# Crystals that contain chlorine: computed band gaps

For 11 crystals that contain chlorine, band gaps were calculated with r2SCAN in Quantum ESPRESSO. The table sums up what came out. Structural relaxation was done separately and earlier, with PBEsol. The average atomic mass needs no calculation of this kind, since the formula fixes it.

```
crystal        structure  mean atomic mass (u)  band gap (eV)
Cs2LiAgCl4          P4mm                 65.30            3.2
AgCl           CsCl type                 71.66            1.2
Cs5RbCl6           P-3m1                 80.23            5.5
Ca3PCl3            Pm-3m                 36.79            2.2
RbCl            P6_3/mmc                 60.46            5.1
Cs4HfTiCl12         R-3m                 65.74            2.8
CsAgCl2           P4/nmm                 77.92            2.8
Ag6ICl5             Cmmm                 79.28            1.2
CsCl         zinc blende                 84.18            4.9
CsKCl2            P4/mmm                 60.73            5.2
Sr3PCl3            Pm-3m                 57.17            1.9
```

Although Cs5RbCl6 and Ag6ICl5 nearly match in mean atomic mass, at 80.23 u and 79.28 u, they are well apart in band gap, at 5.5 eV and 1.2 eV. We could not find any clear link between mean atomic mass and band gap in these results.